## Calculated maximum shift of a host atom, gap between filled and empty levels, outward shift of the neighbours and defect formation energy of oxygen vacancies in crystals that contain oxygen

The table lists the maximum shift of a host atom, gap between filled and empty levels, outward shift of the neighbours and defect formation energy of 9 oxygen vacancies in crystals that contain oxygen. All values come from calculations with PBEsol in the unnamed plane-wave code.

| crystal | crystal structure | defect | max. shift of a host atom (Å) | gap between filled and empty levels (eV) | mean outward shift of neighbours (Å) | defect formation energy (eV) |
|---|---|---|---|---|---|---|
| MgZnSiO4 | Imma | O vacancy (next to 1 Mg, 2 Si and 1 Zn), cell of 27 atoms | 0.700 | 2.09 | −0.123 | 5.707 |
| In2Ag3BiO6 | C2/m | O vacancy (site 2 of 2), cell of 35 atoms | 0.587 | 0.96 | −0.214 | 3.269 |
| AlGa2InO6 | Cm | O vacancy (next to 2 Ga and 1 In), cell of 29 atoms | 0.527 | 1.91 | −0.098 | 3.010 |
| Zn3Al2SnO8 | Cm | O vacancy (site 8 of 8), cell of 27 atoms | 0.271 | 1.35 | −0.111 | 4.124 |
| ScAl3O6 | Cm | O vacancy (next to 3 Al and 1 Sc), cell of 29 atoms | 0.258 | 2.07 | −0.077 | 6.593 |
| Ta2O5 | Cm | O vacancy (site 11 of 11), cell of 41 atoms | 0.189 | 1.26 | −0.047 | 0.614 |
| ZrTiPb2O6 | Cm | O vacancy (next to 1 Ti and 1 Zr), cell of 29 atoms | 0.181 | 0.80 | 0.041 | 5.032 |
| Co3O4 | Fd-3m | O vacancy, cell of 27 atoms | 0.131 | 0.00 | −0.080 | 3.573 |
| ThSO | P4/nmm | O vacancy, cell of 23 atoms | 0.058 | 0.22 | 0.058 | 5.898 |

No crystal here exceeds the O vacancy in MgZnSiO4 in maximum shift of a host atom (0.700 Å), and none falls below the O vacancy in ThSO (0.058 Å). As a rule, the outward shift of the neighbours is smaller where the maximum shift of a host atom is larger, with some exceptions. The O vacancy in Ta2O5 runs against this trend. Its maximum shift of a host atom is larger than that of the O vacancy in Co3O4 (0.189 Å against 0.131 Å), yet its outward shift of the neighbours is larger (−0.047 Å against −0.080 Å). The defects are neutral, and their energies refer to atoms exchanged with the pure elements.